### Computed density of states near the Fermi level, degree of spin polarisation near the Fermi level, mean nearest-neighbour distance and maximum atomic spin moment for crystals of space group I4/mmm

Calculated values of density of states near the Fermi level, degree of spin polarisation near the Fermi level, mean nearest-neighbour distance and maximum atomic spin moment are given below for 14 crystals of space group I4/mmm. All calculations were performed with PBEsol in the unnamed code.

| crystal | DOS within 0.2 eV of the Fermi level (states/eV per atom) | degree of spin polarisation (%) | mean nearest-neighbour distance (Å) | max. spin moment of an atom (μB) |
|---|---|---|---|---|
| DyMn2Si2 | 1.69 | 72.3 | 2.46 | 4.8 |
| HoOs2Ge2 | 1.34 | 52.1 | 2.59 | 3.6 |
| HoOs2Sn2 | 1.48 | 46.7 | 2.75 | 3.5 |
| HoOs2Pb2 | 1.97 | 54.7 | 2.80 | 3.5 |
| HoIr2Sn2 | 1.43 | 75.3 | 2.74 | 3.5 |
| Sr2Fe2Se2OF2 | 0.49 | 30.6 | 2.35 | 3.2 |
| ErPt2Si2 | 1.53 | 57.4 | 2.53 | 2.5 |
| Fe2CoNi2 | 1.11 | 34.9 | 2.47 | 2.4 |
| AlFe7 | 1.08 | 14.0 | 2.41 | 2.3 |
| TmZrSb | 3.89 | 76.1 | 3.05 | 1.3 |
| CoCu8 | 0.71 | 56.6 | 2.50 | 1.1 |
| Mn8Cr | 1.78 | 31.5 | 2.38 | 1.0 |
| ThCo2Si2 | 0.75 | 31.9 | 2.45 | 0.5 |
| NbRu2N3 | 0.61 | 15.4 | 2.09 | 0.3 |

Where the degree of spin polarisation near the Fermi level is higher, the mean nearest-neighbour distance is usually larger too. One exception is given by DyMn2Si2 and HoOs2Sn2, with values of degree of spin polarisation near the Fermi level of 72.3 % and 46.7 % and values of mean nearest-neighbour distance of 2.46 Å and 2.75 Å. Here the crystal with the higher degree of spin polarisation near the Fermi level, DyMn2Si2, has the smaller mean nearest-neighbour distance. Among the listed crystals, 3 contain iron. Their mean degree of spin polarisation near the Fermi level is 26.5 %, compared with 51.8 % for the rest.